# Crystals that contain selenium, volume per atom and density

This table holds the calculated volume per atom and density of 12 crystals that contain selenium. The calculations were done in the unnamed plane-wave code at the r2SCAN+D3(BJ) level. The mean atomic mass in the table is not a calculated result. It follows directly from the formula.

```
crystal            volume per atom (Å³)  mean atomic mass (u)  density (g/cm³)
H8SeC9 (P2_1/c)                  10.266                 10.84             1.75
AlSe (P6_3mc)                    24.932                 52.98             3.53
La2Se3 (P-3m1)                   29.846                102.95             5.73
ZrSn3Se8 (P2/m)                  26.263                 89.93             5.69
ZnBeTeSe (Pmm2)                  22.242                 70.24             5.24
InSe (P6_3mc)                    29.615                 96.90             5.43
BaTiSe3 (P4mm)                   25.622                 84.42             5.47
ZnBeTeSe (P222_1)                22.236                 70.24             5.25
GaSe (P6_3mc)                    24.559                 74.35             5.03
Zn2SeS (Cm)                      20.775                 60.45             4.83
Re2Mo2SeS7 (P3m1)                18.179                 72.31             6.60
ZnBeTeSe (I-4m2)                 22.280                 70.24             5.24
```

Crystals with a higher mean atomic mass mostly have a higher density as well. An exception: InSe has a mean atomic mass of 96.90 u and Re2Mo2SeS7 one of 72.31 u, so the mean atomic mass of InSe is higher. Even so, the density of InSe (5.43 g/cm³) is lower than that of Re2Mo2SeS7 (6.60 g/cm³). For InSe the atoms are heavier than for Re2Mo2SeS7, yet the density is lower. The volume per atom explains this: 29.615 Å³ for InSe against 18.179 Å³ for Re2Mo2SeS7. Density is mass over volume per atom, so the larger volume wins. Compare GaSe with ZnBeTeSe (P222_1) as well: with 74.35 u against 70.24 u, GaSe has the higher mean atomic mass, but with 5.03 g/cm³ against 5.25 g/cm³, its density is lower. Why is GaSe the less dense one when its atoms are heavier? Because the volume per atom of GaSe is 24.559 Å³, compared with 22.236 Å³ for ZnBeTeSe (P222_1), and this difference outweighs the difference in mass. Each step down the group in AlSe 3.53 g/cm³, GaSe 5.03 g/cm³, InSe 5.43 g/cm³ gives a larger value of the density. Looking at the density column, the values range from 1.75 g/cm³ for H8SeC9 up to 6.60 g/cm³ for Re2Mo2SeS7.